**Computed density of states near the Fermi level and work function for films with (001) faces**

You'll find 11 films with (001) faces listed below together with their density of states near the Fermi level and work function, each calculated with r2SCAN+rVV10 using VASP. For the geometries, I used structures that had been relaxed with r2SCAN beforehand.

| crystal | crystal structure | film | DOS within 0.2 eV of the Fermi level (states/eV per atom) | work function (eV) |
|---|---|---|---|---|
| ZrN(001) | rock salt | 20.5 Å | 0.335 | 2.189 |
| Sr(001) | bcc | 7.0 Å | 1.576 | 2.661 |
| TaC(001) | rock salt | 6.7 Å | 0.307 | 3.549 |
| YbSi(001) | Cmcm | 7.7 Å | 0.541 | 3.647 |
| ZrC(001) | rock salt | 14.0 Å | 0.148 | 4.137 |
| TiAl2(001) | I4_1/amd | 12.1 Å | 0.458 | 4.409 |
| NiSi(001) | Pnma | 11.0 Å | 0.348 | 4.559 |
| TiC(001) | rock salt | 12.9 Å | 0.120 | 4.634 |
| TaAg(001) | P4/nmm | 18.1 Å | 0.950 | 4.767 |
| Pd4Se(001) | P-42_1c | 8.5 Å | 0.696 | 4.814 |
| Pt2Mo(001) | Immm | 16.5 Å | 0.766 | 5.558 |

Pt2Mo(001) has the largest work function in the table, at 5.558 eV, and ZrN(001) the smallest, at 2.189 eV. I can't see any clear relation between density of states near the Fermi level and work function in this table.